### Net spin moments per atom of crystals of the Cu3Au type

The table below lists the net spin moments per atom of 7 crystals of the Cu3Au type, calculated with r2SCAN+rVV10 in VASP. The structures themselves were relaxed with PBEsol, not with the method used for the values. You can get the mean atomic mass from the formula alone, without any calculation of the crystal.

```
crystal,mean atomic mass (u),net moment per atom (μB)
Fe3Ni,56.6,2.13
FeNi3,58.0,1.30
Fe3Ge,60.0,1.90
Fe3Pd,68.5,2.25
Co3Ag,71.2,1.41
Fe3Pt,90.7,2.27
Co3Ir,92.3,1.66
```

Among these crystals, FeNi3 has the smallest net spin moment per atom (1.30 μB) and Fe3Pt the largest (2.27 μB). Sorting by net spin moment per atom does not sort the crystals by mean atomic mass in any clear way, so the two seem unrelated in this table. A series in which one element moves down its group shows the net spin moment per atom increasing at every step: Fe3Ni 2.13 μB, Fe3Pd 2.25 μB, Fe3Pt 2.27 μB.